Computed density of states near the Fermi level, density and volume per atom of some crystals that contain copper

Using VASP, the density of states near the Fermi level, density and volume per atom of 7 crystals that contain copper were calculated with PBE+D3. The results are set out in the table below. The mean atomic mass is not a result of the calculations. It follows directly from the chemical formula.

| crystal | structure | DOS within 0.2 eV of the Fermi level (states/eV per atom) | mean atomic mass (u) | density (g/cm³) | volume per atom (Å³) |
|---|---|---|---|---|---|
| Zn2CuAu | Heusler | 0.240 | 97.82 | 11.384 | 14.3 |
| CdCu | P4mm | 0.285 | 87.98 | 9.250 | 15.8 |
| Cu6SnSb | Pmm2 | 0.211 | 77.72 | 9.192 | 14.0 |
| Cu3P | P6_3/mmc | 0.075 | 55.40 | 7.510 | 12.3 |
| Cu2TeS | P4mm | 0.609 | 71.69 | 6.393 | 18.6 |
| Al2Cu | antifluorite | 0.280 | 39.17 | 4.175 | 15.6 |
| CsCuCl3 | cubic perovskite | 0.361 | 60.56 | 4.096 | 24.6 |

Crystals with a higher density of states near the Fermi level mostly have a larger volume per atom as well. Compare Cu2TeS with CsCuCl3. The density of states near the Fermi level of Cu2TeS is 0.609 states/eV per atom, that of CsCuCl3 0.361 states/eV per atom, and yet the volume per atom of Cu2TeS (18.6 Å³) is smaller than that of CsCuCl3 (24.6 Å³). Looking down the column for density of states near the Fermi level, we find the highest value for Cu2TeS (0.609 states/eV per atom) and the lowest for Cu3P (0.075 states/eV per atom).